Table of elastic constant C12 and elastic constant C13 for crystals of three elements

I calculated the elastic constant C12 and elastic constant C13 of 10 crystals of three elements with LDA, using the unnamed code, and the values are collected in the table below. Unlike the other columns, the mean atomic mass needs no calculation. The formula determines it.

```
crystal            C12 (GPa)  C13 (GPa)  mean atomic mass (u)
ZrPI (P3m1)             22.2        8.6                 83.03
Cs3TaO8 (I-42m)         32.7       20.1                 58.97
Mg5CdSe6 (P3m1)         44.6       38.2                 58.98
Zn5CdSe6 (P3m1)         52.0       42.3                 76.09
Mn3Ge2Pb (P6/mmm)       95.5       85.2                 86.21
ScPO4 (I-4)             78.5       91.0                 23.32
MgTiO3 (R-3)           156.4      102.1                 24.03
MgZnO2 (P3m1)          125.2      109.8                 30.42
ScGaO3 (R-3)           190.3      139.4                 32.54
NiCu2Hg (P4/mmm)       160.9      147.0                 96.59
```

NiCu2Hg comes out on top in elastic constant C13 at 147.0 GPa, while ZrPI sits at the bottom with 8.6 GPa. There is a loose tendency for crystals with a higher elastic constant C12 to have a higher elastic constant C13 too. An exception I noticed is Mn3Ge2Pb: its elastic constant C12 of 95.5 GPa is above the 78.5 GPa of ScPO4, but its elastic constant C13, 85.2 GPa, is lower than the 91.0 GPa I get for ScPO4.